**Band gap and density across crystals of space group C2/m that contain germanium**

What the table holds is the band gap and density of 8 crystals of space group C2/m that contain germanium, and every value comes from a PBE calculation run in GPAW 26.7.0.

```
crystal	band gap (eV)	density (g/cm³)
Si4Ge	0.60	2.909
Rb2GeS3	2.22	2.914
Si3Ge2	0.50	3.506
Na2GePbS4	0.00	4.216
Zr2Si3GeN8	0.33	5.034
Ge5Se3S2	0.00	5.124
Ge5Sn	0.00	5.155
WSiGe	0.00	10.818
```

Broadly, crystals with a larger band gap have a lower density, though not every pair follows this. One exception is Rb2GeS3 against Si4Ge: Rb2GeS3 has the larger band gap (2.22 eV against 0.60 eV), yet its density is higher, 2.914 g/cm³ against 2.909 g/cm³.